# Formation energy, bulk modulus and elastic constant C11 for a set of crystals that contain sulfur

The table lists formation energy, bulk modulus and elastic constant C11 for 6 crystals that contain sulfur. All values were calculated with rVV10 in the unnamed plane-wave code.

| crystal | formation energy (eV/atom) | bulk modulus (GPa) | C11 (GPa) |
|---|---|---|---|
| GeSnSe2S2 (P3m1) | -0.26 | 36.5 | 98.33 |
| TiSnSeS3 (P3m1) | -0.86 | 37.2 | 117.55 |
| Hf3NbS8 (P-3m1) | -1.53 | 40.7 | 136.91 |
| HfMoS4 (P-6m2) | -1.15 | 50.1 | 159.95 |
| Pt2TeSe2S (P3m1) | -0.34 | 53.8 | 152.07 |
| W3MoS8 (P-6m2) | -0.92 | 59.4 | 221.50 |

The bulk modulus ranges from 36.5 GPa for GeSnSe2S2 to 59.4 GPa for W3MoS8. Where the bulk modulus is higher, the elastic constant C11 is usually higher too. One exception involves Pt2TeSe2S and HfMoS4. Of the two, Pt2TeSe2S has the higher bulk modulus, 53.8 GPa to 50.1 GPa. Its elastic constant C11, at 152.07 GPa, is lower than the 159.95 GPa of HfMoS4.